Using SIESTA with PBE+SOC, the density and lattice parameter a were calculated for 16 crystals with the rock-salt structure, and the results are collected below. Unlike the other columns, the mean atomic mass is determined by the formula alone.

| crystal | density (g/cm³) | mean atomic mass (u) | a (Å) |
|---|---|---|---|
| NaH | 1.406 | 12.00 | 4.84 |
| LiCl | 2.031 | 21.20 | 5.18 |
| KF | 2.437 | 29.05 | 5.41 |
| CaS | 2.562 | 36.07 | 5.72 |
| NaF | 2.660 | 20.99 | 4.72 |
| NaBr | 3.114 | 51.45 | 6.03 |
| CsCl | 3.176 | 84.18 | 7.06 |
| RbF | 3.705 | 52.23 | 5.72 |
| CaSe | 3.721 | 59.52 | 5.97 |
| BaS | 4.196 | 84.70 | 6.45 |
| ScN | 4.249 | 29.48 | 4.52 |
| CsF | 4.537 | 75.95 | 6.06 |
| BaSe | 4.838 | 108.15 | 6.67 |
| SrO | 4.885 | 51.81 | 5.20 |
| AgCl | 5.303 | 71.66 | 5.64 |
| PbTe | 7.768 | 167.40 | 6.59 |

- Of all entries, the lattice parameter a is largest for CsCl, at 7.06 Å, and smallest for ScN, at 4.52 Å.
- As a rule, though not without exception, the crystals with a higher mean atomic mass also show a larger lattice parameter a.
- The tendency does not hold for AgCl compared with NaBr. Although the mean atomic mass of AgCl is higher, 71.66 u as opposed to 51.45 u, its lattice parameter a of 5.64 Å is smaller than the 6.03 Å of NaBr.
- A mean lattice parameter a of 5.20 Å is found for the 3 entries that contain sodium, as against 5.86 Å for the others.
- The lattice parameter a increases monotonically along the series NaF 4.72 Å, KF 5.41 Å, RbF 5.72 Å, CsF 6.06 Å, in which only one element changes down its group.